**Degree of spin polarisation near the Fermi level and volume per atom across crystals of space group P3m1**

I ran 13 crystals of space group P3m1 through SIESTA at the PBEsol level. The table gives their degree of spin polarisation near the Fermi level and volume per atom.

| crystal | degree of spin polarisation (%) | volume per atom (Å³) |
|---|---|---|
| NbCrN2 | 13.9 | 11.50 |
| MnCoRu2 | 7.6 | 11.94 |
| CoNiMo | 10.0 | 12.11 |
| CoNiPt2 | 65.6 | 13.08 |
| FeNiPt2 | 44.9 | 13.29 |
| ZnCoSO | 89.2 | 14.67 |
| ZnCoSeO | 79.0 | 15.85 |
| MnNiAsBr | 63.8 | 16.79 |
| VGeSnC | 4.8 | 18.06 |
| MnRhBiAs | 0.8 | 19.18 |
| CoCuSe2 | 15.0 | 19.52 |
| VSnPbC | 39.8 | 20.64 |
| FeCuSe2 | 39.5 | 21.08 |

In this set, volume per atom and degree of spin polarisation near the Fermi level look unrelated. MnRhBiAs has the lowest degree of spin polarisation near the Fermi level here, 0.8 %. At the other end is ZnCoSO, with 89.2 %.